For 6 films that contain copper, the ionisation energy, electron affinity and band gap were calculated with PBE+D3, using VASP 6.6.1, and are given below. Structural relaxation had been done beforehand with PBE.

```
crystal       crystal structure    film  ionisation energy (eV)  electron affinity (eV)  band gap (eV)
GaCuS2(100)              Pmn2_1   3.8 Å                   5.180                    4.05           1.13
CuInS2(110)               I-42d   5.9 Å                   5.210                    4.29           0.92
CuCl(11-20)            wurtzite   7.7 Å                   5.091                    3.67           1.42
InCuSe2(110)              I-42d   8.3 Å                   5.022                    4.41           0.61
CuBr(110)           zinc blende  12.1 Å                   5.207                    4.04           1.16
GaCuSe2(110)              I-42d   8.0 Å                   5.146                    4.16           0.99
```

The ionisation energies did not follow the band gaps in any clear way. The highest ionisation energy in the table, 5.210 eV, was found for CuInS2(110). The lowest, 5.022 eV, was found for InCuSe2(110).